### The minimum direct gaps of crystals of space group C2/m compared

Consider the 8 crystals of space group C2/m in the table below, whose minimum direct gaps have been obtained from rVV10 calculations run in Quantum ESPRESSO 7.5. We start from structures that had already been relaxed with r2SCAN+D3(BJ). The mean atomic mass is simply obtained from the formula of each crystal, not from the calculations.

| crystal | minimum direct gap (eV) | mean atomic mass (u) |
|---|---|---|
| YCl3 | 4.5 | 48.81 |
| AlB3N4 | 2.9 | 14.43 |
| AlSe | 2.1 | 52.98 |
| NbS2Cl2 | 1.4 | 45.59 |
| MoSeS | 1.4 | 68.99 |
| GaSe | 1.3 | 74.35 |
| InSe | 1.1 | 96.90 |
| Zr2Sn3Se10 | 0.4 | 88.55 |

The minimum direct gap ranges from 0.4 eV for Zr2Sn3Se10 up to 4.5 eV for YCl3. The minimum direct gap and the mean atomic mass tend to move in opposite directions: where the minimum direct gap is larger, the mean atomic mass is usually lower. AlSe and NbS2Cl2 go against this tendency. AlSe has the larger minimum direct gap (2.1 eV against 1.4 eV), yet its mean atomic mass is higher: 52.98 u against 45.59 u. Taking the 5 crystals that contain selenium as one group, we find a mean minimum direct gap of 1.3 eV, and for all other crystals 2.9 eV.